Density and density of states near the Fermi level of crystals that contain copper

The table lists the density and density of states near the Fermi level of 7 crystals that contain copper, calculated with r2SCAN in VASP.

| crystal | density (g/cm³) | DOS within 0.2 eV of the Fermi level (states/eV per atom) |
|---|---|---|
| CuBi (NiAs type) | 10.6 | 0.392 |
| Cu6AuSn (P4/mmm) | 10.7 | 0.301 |
| CuAgAu2Sn2 (Immm) | 11.6 | 0.315 |
| ZnCuSe2 (R3m) | 5.6 | 0.482 |
| AlCuAg (I4mm) | 7.7 | 0.213 |
| Al2Ni2CuPt (P-4m2) | 7.9 | 0.589 |
| AlCu2Ag2 (Immm) | 8.5 | 0.264 |

The table reveals no clear link between the density of states near the Fermi level and the density. The mean density of states near the Fermi level is 0.264 states/eV per atom for the 3 crystals that contain silver and 0.441 states/eV per atom for all others. Of all entries, Al2Ni2CuPt reaches the highest density of states near the Fermi level (0.589 states/eV per atom), while AlCuAg stays at the lowest (0.213 states/eV per atom).